In the table that follows, each of 10 crystals that contain tantalum is listed with its volume per atom and density, as calculated in UPET with PET-OMat-S.

```
crystal,volume per atom (Å³),density (g/cm³)
TaVS5 (Pm),22.45,4.14
Na2TaNbO6 (P4/mmm),12.74,5.42
Ta3VO10 (Pm),13.67,6.54
Ti2Ta2NbC5 (R3m),10.88,9.32
TaAl5Pt2 (I4/mmm),15.66,9.36
TiTaNb2Co4 (Amm2),13.99,9.65
Ta3VP4 (Pmm2),15.34,9.71
TaNbB2 (P4/mmm),12.25,10.01
Ta3Se4 (C2/m),19.99,10.19
TaAs2 (P6_222),17.03,10.75
```

- No clear connection between the volume per atom and the density can be read from these values.
- The density of a crystal follows from two numbers, the mean atomic mass and the volume per atom, as their ratio. Taking the mass in u and the volume in Å³, we convert the ratio to g/cm³ by multiplying by 1.6605.
- If we split the table, the 4 crystals that contain niobium come to a mean volume per atom of 12.46 Å³, and the remaining ones to 17.36 Å³.
- The volume per atom ranges from 10.88 Å³ for Ti2Ta2NbC5 up to 22.45 Å³ for TaVS5.